# Table of electron affinity, band gap and ionisation energy for single layers

For each of 10 single layers, the table gives the electron affinity, band gap and ionisation energy as calculated with HSE06 in the unnamed plane-wave code. Before the calculations reported here, each structure was relaxed using r2SCAN+rVV10.

| crystal | electron affinity (eV) | band gap (eV) | ionisation energy (eV) |
|---|---|---|---|
| MnSb2F12 | 5.30 | 4.62 | 9.92 |
| ZnMoO4 | 4.28 | 4.51 | 8.79 |
| PdN2O6 | 4.67 | 3.65 | 8.32 |
| CoMoTeO6 | 4.49 | 3.39 | 7.88 |
| ScInTe3 | 4.38 | 1.27 | 5.65 |
| Ag2WSe4 | 3.71 | 1.87 | 5.59 |
| PbO | 1.86 | 3.34 | 5.20 |
| Sn3Se3S | 4.37 | 0.79 | 5.16 |
| WMoTe4 | 3.62 | 1.49 | 5.10 |
| SnTe | 3.20 | 1.10 | 4.30 |

MnSb2F12 has the largest band gap in the table, 4.62 eV. The smallest is that of Sn3Se3S, 0.79 eV. Crystals with a higher ionisation energy tend to have a larger band gap. A deviation: ScInTe3 has ionisation energy 5.65 eV and band gap 1.27 eV, while PbO has ionisation energy 5.20 eV and band gap 3.34 eV. Although the ionisation energy of ScInTe3 is higher, its band gap is smaller. PbO and WMoTe4 have almost the same ionisation energy (5.20 eV and 5.10 eV) but clearly different band gap (3.34 eV and 1.49 eV). The 4 crystals that contain oxygen have a mean band gap of 3.72 eV, the remaining ones 1.86 eV.